# Crystals that contain sulfur: effective electron mass, minimum optical phonon frequency and mean nearest-neighbour distance

This table holds the effective electron mass, minimum optical phonon frequency and mean nearest-neighbour distance of 9 crystals that contain sulfur. The numbers come from PBEsol calculations run in VASP. No calculation is needed for the mean atomic mass. The formula gives it.

| crystal | electron mass (mₑ) | min. optical phonon at Γ (cm⁻¹) | mean atomic mass (u) | mean nearest-neighbour distance (Å) |
|---|---|---|---|---|
| BeCdSeS (R3m) | 0.179 | 64.2 | 58.1 | 2.2286 |
| La2CdS4 (spinel) | 0.240 | 19.5 | 74.1 | 2.6675 |
| Mg4CdS5 (R3m) | 0.240 | 38.4 | 37.0 | 2.4535 |
| ZnBe3Se2S2 (R3m) | 0.375 | 59.5 | 39.3 | 2.1647 |
| HfTiS4 (P2_1/m) | 0.376 | 53.7 | 59.1 | 2.4650 |
| K4SnS4 (P-43m) | 0.411 | 45.2 | 44.8 | 2.7563 |
| ZrHfS4 (P4/nbm) | 0.524 | -56.9 | 66.3 | 2.4932 |
| Li5AgSO2 (P4/mmm) | 0.750 | 114.9 | 23.0 | 2.0136 |
| CaSO4 (I4_1/a) | 1.142 | 143.6 | 22.7 | 1.6463 |

Crystals with a higher minimum optical phonon frequency tend to have a smaller mean nearest-neighbour distance. Compare K4SnS4 (minimum optical phonon frequency 45.2 cm⁻¹, mean nearest-neighbour distance 2.7563 Å) with ZrHfS4 (minimum optical phonon frequency -56.9 cm⁻¹, mean nearest-neighbour distance 2.4932 Å). K4SnS4 has the higher minimum optical phonon frequency, yet the larger mean nearest-neighbour distance. ZrHfS4 has the lowest minimum optical phonon frequency of all entries. CaSO4 has the highest minimum optical phonon frequency. In this table, imaginary phonon frequencies are listed as negative numbers. A single such frequency is enough to show that the structure is not stable in this form.